In the table that follows, each of 11 films that contain lutetium is listed with its electron affinity, surface energy and ionisation energy, as calculated in GPAW 26.7.0 with PBE.

\begin{tabular}{lrrrrr}
\hline
crystal & crystal structure & film & electron affinity (eV) & surface energy (J/m²) & ionisation energy (eV) \\
\hline
LuNbO4(001) & P2\_1 & 10.7 Å & 1.3 & 1.70 & 3.8 \\
La2LuYO6(11-20) & P3m1 & 7.6 Å & 1.4 & 0.97 & 4.2 \\
LuYO3(11-20) & P3m1 & 3.6 Å & 2.0 & 1.17 & 4.7 \\
CsRbLu2Se4(010) & C2/m & 8.4 Å & 2.2 & 0.39 & 4.3 \\
LuN(110) & rock salt & 10.1 Å & 2.5 & 2.42 & 3.0 \\
RbLuSe2(11-20) & R-3m & 4.2 Å & 2.5 & 0.31 & 5.0 \\
Na2LaLuS4(010) & C2/m & 10.1 Å & 2.6 & 0.74 & 4.7 \\
LuSc2N3(010) & Immm & 4.6 Å & 2.7 & 1.12 & 3.1 \\
LuAuSn(110) & half-Heusler & 4.7 Å & 3.6 & 1.07 & 3.8 \\
Lu2In3N5(010) & Immm & 9.5 Å & 3.8 & 0.83 & 4.0 \\
LuYBiAs(11-20) & R3m & 6.3 Å & 3.9 & 1.12 & 3.9 \\
\hline
\end{tabular}

The surface energy ranges from 0.31 J/m² for RbLuSe2(11-20) up to 2.42 J/m² for LuN(110). As a rule, though not without exceptions, a higher surface energy goes together with a lower ionisation energy in this table. One exception is LuYO3(11-20) compared with Lu2In3N5(010). Its surface energy of 1.17 J/m² exceeds the 0.83 J/m² of Lu2In3N5(010), while its ionisation energy of 4.7 eV is higher than the 4.0 eV of Lu2In3N5(010). If we split the table, the 3 crystals that contain nitrogen come to a mean surface energy of 1.46 J/m², and the remaining ones to 0.93 J/m².